## Films with (11-20) faces and their work function and density of states near the Fermi level

The table lists the work function and density of states near the Fermi level of 16 films with (11-20) faces, calculated with PBE in CP2K. Before these calculations, the structures were relaxed with PBEsol, which is a different method.

```
crystal           crystal structure    film  work function (eV)  DOS within 0.2 eV of the Fermi level (states/eV per atom)
TaSi3C4(11-20)                 P3m1   4.7 Å                4.40                                                      0.120
AgSbTe2(11-20)                 R-3m   8.6 Å                4.34                                                      0.177
TaInSe2(11-20)                P-6m2  10.2 Å                4.26                                                      0.360
ZrNbC2(11-20)                  R-3m   9.6 Å                3.54                                                      0.368
WMoN2(11-20)                  P-6m2   5.7 Å                4.42                                                      0.386
TiNbCN(11-20)                   R3m   4.6 Å                3.79                                                      0.454
TiB2(11-20)                  P6/mmm   9.1 Å                4.61                                                      0.458
ScTaC2(11-20)                  R-3m   4.8 Å                3.93                                                      0.474
TiTaCN(11-20)                   R3m   4.6 Å                3.88                                                      0.475
ZrHfCN(11-20)                  P3m1   8.0 Å                3.45                                                      0.489
La2BiSb(11-20)                 R-3m   6.9 Å                3.47                                                      0.517
TiNbC2(11-20)                  R-3m   6.2 Å                3.88                                                      0.549
TaNbCN(11-20)                   R3m   4.7 Å                4.21                                                      0.599
HfNbCN(11-20)                  P3m1   4.6 Å                3.76                                                      0.749
CdCuS2(11-20)                  P3m1   5.7 Å                5.59                                                      0.813
LaRu3SiSb(11-20)              P-6m2  11.5 Å                4.04                                                      0.824
```

The density of states near the Fermi level is highest for LaRu3SiSb(11-20) and lowest for TaSi3C4(11-20). No consistent trend connects the density of states near the Fermi level with the work function in this table. Despite a similar density of states near the Fermi level, 0.813 states/eV per atom for CdCuS2(11-20) and 0.824 states/eV per atom for LaRu3SiSb(11-20), the two crystals differ clearly in work function: 5.59 eV against 4.04 eV.